**Mean nearest-neighbour distance, work function and surface energy for a set of films with (10-10) faces**

The table below gives calculated values of the mean nearest-neighbour distance, work function and surface energy for 8 films with (10-10) faces. All calculations used PBE as implemented in the unnamed plane-wave code.

| crystal | crystal structure | film | mean nearest-neighbour distance (Å) | work function (eV) | surface energy (J/m²) |
|---|---|---|---|---|---|
| TiNbAl2Ru4(10-10) | R-3m | 6.3 Å | 2.521 | 4.198 | 2.69 |
| CoRh(10-10) | R-3m | 5.3 Å | 2.497 | 4.636 | 2.21 |
| KBiS2(10-10) | R-3m | 3.6 Å | 2.707 | 3.940 | 0.40 |
| HfN(10-10) | NiAs type | 10.9 Å | 2.233 | 3.789 | 2.03 |
| NbMoAs2(10-10) | P-3m1 | 5.8 Å | 2.592 | 4.574 | 1.18 |
| CuAu5Sn6(10-10) | P-3m1 | 11.4 Å | 2.769 | 4.265 | 0.59 |
| Ni(10-10) | hcp | 4.3 Å | 2.423 | 4.980 | 1.97 |
| PtSn3Te8(10-10) | P-3m1 | 3.7 Å | 2.851 | 4.555 | 0.20 |

Ni(10-10) shows the largest work function in the set, 4.980 eV, and HfN(10-10) the smallest, 3.789 eV. The work function and the mean nearest-neighbour distance do not appear to be related in any systematic way here.